Summary of volume per atom, density of states near the Fermi level and formation energy for crystals that contain phosphorus

For 9 crystals that contain phosphorus, the volume per atom, density of states near the Fermi level and formation energy were calculated with r2SCAN, using VASP. The results are given in the table below.

| crystal | volume per atom (Å³) | DOS within 0.2 eV of the Fermi level (states/eV per atom) | formation energy (eV/atom) |
|---|---|---|---|
| PbP (P4/mmm) | 25.1 | 0.51 | 0.6048 |
| In3Sb2P (I4/mmm) | 25.9 | 0.55 | -0.0101 |
| CuGeP2 (I-42d) | 18.6 | 0.49 | -0.0794 |
| CoPtAsP (Pmm2) | 14.7 | 0.57 | -0.2325 |
| CoIrAsP (Pmm2) | 14.3 | 0.56 | -0.2363 |
| Mo3P2 (P4/mbm) | 14.1 | 0.72 | -0.2588 |
| SrNi2BiP (I4mm) | 20.3 | 0.77 | -0.5674 |
| Li2AlPTe (P4/mmm) | 19.6 | 0.17 | -0.6013 |
| TaAsP (C2/m) | 17.1 | 0.08 | -0.6299 |

Knowing the density of states near the Fermi level of a crystal in this table says little about its volume per atom. In3Sb2P and CoIrAsP have nearly the same density of states near the Fermi level (0.55 states/eV per atom and 0.56 states/eV per atom), yet their values of volume per atom differ clearly: 25.9 Å³ and 14.3 Å³. The highest density of states near the Fermi level in the table belongs to SrNi2BiP (0.77 states/eV per atom), and the lowest belongs to TaAsP (0.08 states/eV per atom).